For 9 crystals that contain gallium, the formation energy and band gap were calculated with r2SCAN using VASP 6.6.1, and the results are given below.

```json
[
  {"crystal": "GaInCdS4 (P222)", "formation energy (eV/atom)": -0.80, "band gap (eV)": 2.0},
  {"crystal": "Ga4In4AsP7 (Pm)", "formation energy (eV/atom)": -0.42, "band gap (eV)": 1.3},
  {"crystal": "Ga4Sb3As (Cmmm)", "formation energy (eV/atom)": 0.25, "band gap (eV)": 0.0},
  {"crystal": "GaSi (I-4m2)", "formation energy (eV/atom)": 0.36, "band gap (eV)": 0.0},
  {"crystal": "GaO (I4/mmm)", "formation energy (eV/atom)": -1.71, "band gap (eV)": 2.1},
  {"crystal": "Al2GaN3 (I-4m2)", "formation energy (eV/atom)": -1.33, "band gap (eV)": 3.8},
  {"crystal": "Ga2In3Sb3As2 (R3m)", "formation energy (eV/atom)": -0.21, "band gap (eV)": 0.0},
  {"crystal": "Ga2InAsP2 (I-4m2)", "formation energy (eV/atom)": -0.43, "band gap (eV)": 1.2},
  {"crystal": "LaGa5Pt (P4/mmm)", "formation energy (eV/atom)": -0.61, "band gap (eV)": 0.0}
]
```

Formation energy and band gap tended to move in opposite directions: where the formation energy was higher, the band gap was mostly smaller. One exception was Ga4In4AsP7: its formation energy was higher than that of LaGa5Pt (-0.42 eV/atom against -0.61 eV/atom), yet its band gap was larger (1.3 eV against 0.0 eV).